**Table of minimum direct gap and effective electron mass: crystals of four elements**

I ran LDA calculations in GPAW for 16 crystals of four elements and collected their minimum direct gap and effective electron mass in the table below. Calculations of this kind leave open whether all these crystals can be made. Some of them exist only on paper.

<table>
<tr><th>crystal</th><th>structure</th><th>minimum direct gap (eV)</th><th>electron mass (mₑ)</th></tr>
<tr><td>Mg2ZrGeO6</td><td>R3</td><td>4.2</td><td>0.61</td></tr>
<tr><td>LuY2ScO6</td><td>P-6m2</td><td>3.2</td><td>0.90</td></tr>
<tr><td>Zr2HfTiO8</td><td>P1</td><td>3.0</td><td>2.27</td></tr>
<tr><td>Ti2SnPb3O9</td><td>Cm</td><td>2.5</td><td>1.15</td></tr>
<tr><td>Sr2TaBiO6</td><td>I4/m</td><td>2.5</td><td>0.60</td></tr>
<tr><td>Mg6ZnCdO8</td><td>Cmmm</td><td>2.0</td><td>0.33</td></tr>
<tr><td>ZnAlBiS4</td><td>I-4</td><td>1.8</td><td>0.95</td></tr>
<tr><td>Hf2SiGeO8</td><td>C2/m</td><td>1.6</td><td>0.42</td></tr>
<tr><td>Mg2AlCuTe4</td><td>I-42m</td><td>1.5</td><td>0.14</td></tr>
<tr><td>ZnCdSn2O6</td><td>R3</td><td>1.4</td><td>0.19</td></tr>
<tr><td>WMoTeS3</td><td>P3m1</td><td>1.3</td><td>0.54</td></tr>
<tr><td>Cs2MgAsI</td><td>Ima2</td><td>1.0</td><td>0.21</td></tr>
<tr><td>Al3CuAs2Te2</td><td>P-4m2</td><td>0.8</td><td>0.37</td></tr>
<tr><td>MgCdHgS3</td><td>P3m1</td><td>0.7</td><td>0.10</td></tr>
<tr><td>ZnCd3Te2Se2</td><td>Cmm2</td><td>0.4</td><td>0.05</td></tr>
<tr><td>GaIn3Se3S</td><td>P3m1</td><td>0.4</td><td>0.07</td></tr>
</table>

- On the whole, the effective electron mass is larger where the minimum direct gap is larger.
- An exception is Mg2AlCuTe4: its minimum direct gap is larger than that of Al3CuAs2Te2 (1.5 eV against 0.8 eV), yet its effective electron mass is smaller (0.14 mₑ against 0.37 mₑ).
- Mg2ZrGeO6 and Ti2SnPb3O9 also go against the trend: Mg2ZrGeO6 has the larger minimum direct gap (4.2 eV against 2.5 eV), yet its effective electron mass is smaller, 0.61 mₑ against 1.15 mₑ for Ti2SnPb3O9.
- Among the entries, 8 crystals contain oxygen. Their mean minimum direct gap is 2.5 eV, while the others average 1.0 eV.